The values in the table below are the band gaps of 18 crystals that contain aluminium, calculated with PBE+D4 using CP2K 2026.2. I should add that the structures used here had already been relaxed with PBEsol. Unlike the other columns, the mean atomic mass was not calculated but simply taken from the formula.

```
crystal           structure  mean atomic mass (u)  band gap (eV)
AlGaIn3P5                Cm                 59.60          1.175
GaAlN2                  R3m                 31.18          2.738
AlCu2Ag2               I4mm                 73.96          0.000
Al2AsP                   Cm                 39.96          1.532
Al5Sb4As                R3m                 69.69          0.432
Al3Ga3PN5                Cm                 32.59          0.000
Al3InP4                  Pm                 39.96          1.626
AlSb            zinc blende                 74.37          1.255
Al2Cu          antifluorite                 39.17          0.000
Al2B4P3N3                Cm                 19.35          0.000
Al2In2AsN3               Pm                 50.07          0.000
Mg2AlTlCl8             Cmmm                 46.96          3.178
AlGaCu2O4              P312                 35.97          1.403
AlGaCu         half-Heusler                 53.42          0.000
AlGa2P3               I-4m2                 43.23          1.641
Al2Cu                I4/mcm                 39.17          0.000
Al5Ga2InAs6N2            Pm                 54.17          0.000
BaAlAsO3F2            P-62c                 40.65          2.361
```

Sorting the table by mean atomic mass does not bring the band gap into any recognisable order. The 5 crystals that contain copper have a mean band gap of 0.281 eV, while the others average 1.226 eV.